This table gives calculated values of the outward shift of the neighbours, defect formation energy and maximum atomic spin moment for 12 point defects in crystals that contain boron. The calculations used PBEsol as implemented in the unnamed code.

```
crystal,crystal structure,defect,mean outward shift of neighbours (Å),defect formation energy (eV),max. spin moment of an atom (μB)
FeBO3,R-3c,"B-on-Fe antisite, cell of 40 atoms",-0.072,-0.3,3.6
FeCoB,Ima2,"Fe vacancy, +1.5% biaxial strain in the (001) plane, cell of 23 atoms",-0.030,2.3,2.0
Fe2B,I4/mcm,"B-on-Fe antisite, cell of 24 atoms",-0.021,2.8,1.7
FeCoB2,Pmn2_1,"B vacancy (site 1 of 2), cell of 31 atoms",-0.021,1.5,1.5
MnCoB2,I-4m2,"Mn vacancy, cell of 31 atoms",-0.019,2.6,1.4
Co9Ge4B2,I-42m,"B vacancy, cell of 29 atoms",-0.012,2.2,0.6
EuB6,Pm-3m,"Eu vacancy, cell of 27 atoms",-0.010,5.5,6.6
FeNiB,Ima2,"B vacancy, cell of 23 atoms",-0.010,1.4,2.1
FeNiB2,I-4m2,"Fe vacancy, cell of 31 atoms",-0.001,1.9,0.9
BN,wurtzite,"N vacancy, cell of 35 atoms",0.034,8.0,0.2
B4C,R-3m,"B vacancy (next to 5 B and 1 C), cell of 59 atoms",0.071,4.6,0.1
GaBO3,R-3c,"Ga vacancy, cell of 39 atoms",0.126,10.2,0.2
```

Among these crystals, the outward shift of the neighbours is largest for the Ga vacancy in GaBO3 and smallest for the B-on-Fe antisite in FeBO3, at 0.126 Å and -0.072 Å respectively. There is a tendency for the outward shift of the neighbours to be smaller where the maximum atomic spin moment is larger. The Eu vacancy in EuB6 and the B-on-Fe antisite in Fe2B go against this tendency. The maximum atomic spin moment of the Eu vacancy in EuB6 is larger (6.6 μB against 1.7 μB), while its outward shift of the neighbours is larger: -0.010 Å against -0.021 Å. On average, the outward shift of the neighbours is -0.026 Å for the 6 crystals that contain iron and 0.032 Å for the rest. The defects are neutral, and their energies are for atoms exchanged with the pure elements.